### Calculated mean nearest-neighbour distance and density of crystals of space group P4/mmm that contain sulfur

The table lists mean nearest-neighbour distance and density for 11 crystals of space group P4/mmm that contain sulfur, calculated with PET-OMAD-S in UPET. Mean atomic mass comes from the formula, not from the calculations.

```
crystal	mean atomic mass (u)	mean nearest-neighbour distance (Å)	density (g/cm³)
Na5AuSO2	41.8	2.263	3.6
LaTiSO2	50.2	2.225	5.5
ZrTi2PbS6	58.7	2.502	5.0
Zn2SeS	60.4	2.572	5.9
LaSc2S4I	60.5	2.588	3.4
MgSnSeS	63.5	2.784	4.7
Ge4Se3S	69.9	2.718	5.6
Ge2TeS	76.2	2.829	5.6
Sn4Se3S	93.0	2.917	6.0
Ba2SeS	96.4	3.228	4.8
Pb4Se3S	137.2	2.999	8.2
```

A larger mean nearest-neighbour distance tends to go with a higher mean atomic mass. Against this tendency, the mean nearest-neighbour distance of Na5AuSO2 exceeds that of LaTiSO2 (2.263 Å against 2.225 Å), while its mean atomic mass is lower: 41.8 u against 50.2 u.